### A table of selenium-doped crystals with their distance to the site's neighbours, change in volume per atom, gap between filled and empty levels and substitution energy

For 8 selenium-doped crystals, the distance to the site's neighbours, change in volume per atom, gap between filled and empty levels and substitution energy given below were calculated with r2SCAN using the unnamed plane-wave code.

```
crystal      crystal structure                      defect  mean distance to neighbours (Å)  change in volume (%)  gap between filled and empty levels (eV)  substitution energy (eV)
V2O5                      Pmmn  Se-doped, cell of 28 atoms                            2.124                12.163                                      1.09                     3.227
ScVO4                 I4_1/amd  Se-doped, cell of 36 atoms                            2.186                 4.317                                      1.99                     4.976
ZnO                   wurtzite  Se-doped, cell of 36 atoms                            2.253                 2.522                                      0.95                     5.076
Sr3Ti2O7                I4/mmm  Se-doped, cell of 48 atoms                            2.410                 3.833                                      1.73                     5.508
Ag2HgGeTe3S                 Cm  Se-doped, cell of 32 atoms                            2.531                 0.726                                      0.24                     0.081
In2S3                     R-3c  Se-doped, cell of 40 atoms                            2.713                 0.649                                      0.93                     0.279
Y3BiO3                    C2/m  Se-doped, cell of 28 atoms                            2.756                 4.300                                      0.46                     3.522
Bi2TeO2                 I4/mmm  Se-doped, cell of 25 atoms                            3.712                -1.540                                      0.31                    -0.370
```

Of all entries, Se-doped ScVO4 has the largest gap between filled and empty levels (1.99 eV) and Se-doped Ag2HgGeTe3S has the smallest (0.24 eV). The gap between filled and empty levels and the substitution energy tend to rise together: a larger gap between filled and empty levels usually means a higher substitution energy. The tendency does not hold for Se-doped V2O5 and Se-doped ZnO. Although Se-doped V2O5 has the larger gap between filled and empty levels, 1.09 eV compared with 0.95 eV, its substitution energy of 3.227 eV is lower than the 5.076 eV of Se-doped ZnO.

The defects considered are neutral. Atoms removed or added are exchanged with the pure elements.